Calculated volume per atom and band gap of crystals that contain phosphorus

For 10 crystals that contain phosphorus, the volume per atom and band gap were calculated with PBE in VASP 6.6.1 and are given in the table.

```
crystal     structure  volume per atom (Å³)  band gap (eV)
SnPbP2            R3m                  32.9           0.75
AlIn3Sb3P        Pmm2                  32.2           0.00
Al3Ga3Sb5P       P3m1                  28.6           0.00
GaIn3AsP3        Ima2                  25.7           0.25
ScAgPBr           R3m                  24.3           1.47
Pb2BiPS6         C2/m                  23.7           0.00
Ga6AsP5          Pmm2                  21.3           1.25
Al4B4P7N           Cm                  14.9           0.00
NbVPC             R3m                  12.6           0.00
Y2TaPO8            Cm                  11.8           2.75
```

In this table, volume per atom and band gap show no clear relation. For the 3 crystals that contain aluminium, the mean band gap is 0.00 eV, against 0.92 eV for the others. With PBE, calculated band gaps tend to fall below measured values.